# Crystals that contain phosphorus: calculated formation energy, net spin moment per atom outside the frozen 4f shells and volume per atom

The following table gives calculated values for the formation energy, net spin moment per atom outside the frozen 4f shells and volume per atom of 9 crystals that contain phosphorus. The calculations were carried out in VASP with PBE.

| crystal | structure | formation energy (eV/atom) | net moment per atom, without frozen 4f (μB) | volume per atom (Å³) |
|---|---|---|---|---|
| Ho9Co2P4 | P4/mbm | -0.897 | 0.000 | 21.62 |
| PrFe4P12 | Im-3 | -0.618 | 0.000 | 14.04 |
| HoZn2CoP3 | Amm2 | -0.558 | 0.001 | 17.94 |
| Er2Fe12P7 | P-6 | -0.739 | 0.036 | 11.95 |
| Dy2Fe3Ru9P7 | P-6 | -0.682 | 0.241 | 14.15 |
| DyCo4P2 | P4_2/mnm | -0.763 | 0.243 | 12.60 |
| NdMn2P2 | C2 | -0.812 | 0.352 | 16.61 |
| TbMn6P4 | P-6m2 | -0.702 | 0.740 | 12.64 |
| DyMn8As2P3 | Pmmn | -0.496 | 0.888 | 13.52 |

Knowing the formation energy of a crystal in this table does not allow a reliable guess at its net spin moment per atom outside the frozen 4f shells. The formation energy ranges from -0.897 eV/atom for Ho9Co2P4 to -0.496 eV/atom for DyMn8As2P3.